For 6 copper-doped crystals that contain antimony, the change in volume per atom and distance to the site's neighbours were determined by calculation. The method was r2SCAN and the code was VASP 6.6.1.

| crystal | crystal structure | defect | change in volume (%) | mean distance to neighbours (Å) |
|---|---|---|---|---|
| NiSbS | P2_13 | Cu-doped, cell of 24 atoms | 1.3 | 2.5424 |
| PtSb2 | Pa-3 | Cu-doped, cell of 24 atoms | 0.0 | 2.6804 |
| AuSb2 | Pa-3 | Cu-doped, cell of 24 atoms | -1.6 | 2.6883 |
| Sc2Ni2BiSb | R3m | Cu-doped, cell of 24 atoms | 0.7 | 2.7039 |
| NaZnSb | P4/nmm | Cu-doped, cell of 24 atoms | -1.5 | 2.7318 |
| NaMgSb | P4/nmm | Cu-doped, cell of 24 atoms | -3.0 | 3.1709 |

Values of the change in volume per atom range from -3.0 % for Cu-doped NaMgSb to 1.3 % for Cu-doped NiSbS. On the whole, the data show an inverse tendency, with a smaller change in volume per atom mostly found alongside a larger distance to the site's neighbours.

Cu-doped Sc2Ni2BiSb and Cu-doped PtSb2 run counter to this tendency. The distance to the site's neighbours of Cu-doped Sc2Ni2BiSb (2.7039 Å) exceeds that of Cu-doped PtSb2 (2.6804 Å), whereas the change in volume per atom of Cu-doped Sc2Ni2BiSb (0.7 %) is larger than that of Cu-doped PtSb2 (0.0 %). For Cu-doped AuSb2 and Cu-doped Sc2Ni2BiSb, the distance to the site's neighbours differs only slightly (2.6883 Å versus 2.7039 Å), while the change in volume per atom differs clearly (-1.6 % versus 0.7 %).